Ionisation energy, band gap and electron affinity for films that contain silicon

SIESTA 5.4.2 calculations with optB88-vdW give the ionisation energy, band gap and electron affinity listed here for 10 films that contain silicon. Structures had been relaxed with PBE before these calculations.

| crystal | crystal structure | film | ionisation energy (eV) | band gap (eV) | electron affinity (eV) |
|---|---|---|---|---|---|
| SiGeO4(110) | C222_1 | 15.2 Å | 8.40 | 4.0 | 4.37 |
| SiO2(0001) | P3_121 | 9.2 Å | 8.62 | 3.7 | 4.96 |
| Si2CN4(100) | Aea2 | 8.3 Å | 6.66 | 3.6 | 3.09 |
| MgSiN2(010) | Pna2_1 | 6.5 Å | 5.50 | 2.7 | 2.79 |
| SiC(110) | zinc blende | 9.3 Å, H-capped | 5.34 | 2.2 | 3.15 |
| Si5Ge(11-20) | P3m1 | 7.8 Å, H-capped | 4.93 | 1.3 | 3.60 |
| SiGe5(010) | Imm2 | 6.1 Å, H-capped | 4.89 | 1.3 | 3.63 |
| ZnSiN2(11-20) | R3m | 4.6 Å | 5.71 | 1.0 | 4.70 |
| ZrSiC2(11-20) | P6_3mc | 8.3 Å | 3.65 | 1.0 | 2.67 |
| TiPtSi(110) | half-Heusler | 10.4 Å | 4.06 | 0.2 | 3.89 |

Crystals with a larger band gap mostly have a higher ionisation energy as well. The trend fails for SiC(110) against ZnSiN2(11-20). Band gap: 2.2 eV and 1.0 eV. Ionisation energy: 5.34 eV and 5.71 eV. So SiC(110) has the larger band gap, yet its ionisation energy is lower. SiGeO4(110) has the largest band gap in the table, 4.0 eV, and TiPtSi(110) the smallest, 0.2 eV.